**Summary of distance to the site's neighbours and maximum gap near the Fermi level for point defects in crystals that contain titanium**

The table lists the distance to the site's neighbours and maximum gap near the Fermi level of 7 point defects in crystals that contain titanium, calculated with GFN1-xTB in tblite 0.8.0.

<table>
<tr><th>crystal</th><th>crystal structure</th><th>defect</th><th>mean distance to neighbours (Å)</th><th>max. gap near the Fermi level (eV)</th></tr>
<tr><td>Ti4TeSe3S4</td><td>–</td><td>Cl-doped, sheet, cell of 36 atoms</td><td>2.637</td><td>0.2</td></tr>
<tr><td>TiS2</td><td>I4_1/amd</td><td>Sb-doped, cell of 24 atoms</td><td>2.527</td><td>0.3</td></tr>
<tr><td>TiSeS</td><td>–</td><td>Sb-doped, sheet, cell of 36 atoms</td><td>2.826</td><td>0.5</td></tr>
<tr><td>TiSi3C4</td><td>P-4m2</td><td>Hf-doped, cell of 32 atoms</td><td>2.190</td><td>0.6</td></tr>
<tr><td>TiSi5C6</td><td>P3m1</td><td>Sb-doped, cell of 48 atoms</td><td>2.102</td><td>0.7</td></tr>
<tr><td>TiSi4C5</td><td>Cm</td><td>Al-doped, cell of 30 atoms</td><td>2.066</td><td>0.9</td></tr>
<tr><td>TiO2</td><td>P4_2/mnm</td><td>F-doped, −1.2% biaxial strain in the (001) plane, cell of 24 atoms</td><td>2.099</td><td>1.8</td></tr>
</table>

On the whole, the distance to the site's neighbours fell as the maximum gap near the Fermi level rose, though not in every case. This did not hold for Sb-doped TiSeS and Cl-doped Ti4TeSe3S4. Sb-doped TiSeS had a larger maximum gap near the Fermi level (0.5 eV, against 0.2 eV for Cl-doped Ti4TeSe3S4), and yet its distance to the site's neighbours was larger: 2.826 Å against 2.637 Å. For maximum gap near the Fermi level, the extremes were F-doped TiO2 at 1.8 eV and Cl-doped Ti4TeSe3S4 at 0.2 eV.